Films with (110) faces: computed ionisation energy, band gap and surface energy

For 12 films with (110) faces, the ionisation energy, band gap and surface energy were computed with r2SCAN+D3(BJ)-ATM in the unnamed plane-wave code. The table shows them.

| crystal | crystal structure | film | ionisation energy (eV) | band gap (eV) | surface energy (J/m²) |
|---|---|---|---|---|---|
| K2NaAlF6(110) | Fm-3m | 5.7 Å | 7.8 | 6.34 | 0.67 |
| KF(110) | rock salt | 3.8 Å | 6.1 | 5.63 | 0.49 |
| ThSiO4(110) | I4_1/amd | 12.6 Å | 7.3 | 4.80 | 1.38 |
| ZrO2(110) | P2_1/c | 3.6 Å | 6.7 | 4.26 | 1.34 |
| Bi2SeO6(110) | Ccce | 10.7 Å | 6.8 | 3.20 | 0.37 |
| Rb2Se(110) | antifluorite | 17.2 Å | 3.5 | 2.01 | 0.29 |
| Cs2PtBr6(110) | Fm-3m | 15.0 Å | 6.6 | 1.53 | 0.19 |
| Sc3InN4(110) | P4/mmm | 4.6 Å | 3.9 | 1.46 | 1.39 |
| K2O(110) | antifluorite | 11.2 Å | 2.5 | 1.43 | 0.49 |
| CuBSe2(110) | I-42d | 9.3 Å | 5.3 | 1.34 | 0.43 |
| InAgSe2(110) | I-42d | 12.9 Å | 5.8 | 1.19 | 0.44 |
| MoO2(110) | fluorite | 8.7 Å | 4.2 | 0.81 | 1.99 |

Across these crystals, the surface energy says little about the ionisation energy. With surface energies of 1.38 J/m² and 1.39 J/m², ThSiO4(110) and Sc3InN4(110) are close in surface energy, yet their ionisation energies of 7.3 eV and 3.9 eV are not.